This file holds quasiparticle mass enhancement and maximum instantaneous d-shell moment for 11 crystals that contain selenium. The values come from PBEsol+DMFT calculations run in w2dynamics 1.1.5 on the bands of Quantum ESPRESSO 7.5. The structures used here come from an earlier relaxation with r2SCAN. DMFT describes the paramagnet at 600 K.

\begin{tabular}{lrrr}
\hline
crystal & structure & mass enhancement & max. instantaneous moment of a d shell (μB) \\
\hline
PdPt3Te5Se3 & R3 & 1.006 & 0.8 \\
BaPdSe3 & P6\_3/mmc & 1.011 & 0.9 \\
BaTiSe3 & cubic perovskite & 1.062 & 1.5 \\
Ba3CaRu2Se9 & P-3m1 & 1.077 & 1.5 \\
TiSe2 & P4\_2/mnm & 1.102 & 1.5 \\
Nb2SeS & Pmm2 & 1.121 & 1.7 \\
NbSe & NiAs type & 1.153 & 1.7 \\
Ti5Se2S2 & C2/m & 1.259 & 1.6 \\
Ti5Se4 & I4/m & 1.280 & 1.7 \\
FeSe4 & C2/m & 1.303 & 1.6 \\
V2Se3 & R-3c & 2.828 & 2.2 \\
\hline
\end{tabular}

- The table shows a trend. Where the maximum instantaneous d-shell moment is larger, the quasiparticle mass enhancement is mostly larger.
- Nb2SeS is an exception. Its maximum instantaneous d-shell moment is larger than that of FeSe4 (1.7 μB against 1.6 μB). Yet its quasiparticle mass enhancement is smaller: 1.121 against 1.303.
- The largest quasiparticle mass enhancement belongs to V2Se3 (2.828). The smallest quasiparticle mass enhancement belongs to PdPt3Te5Se3 (1.006).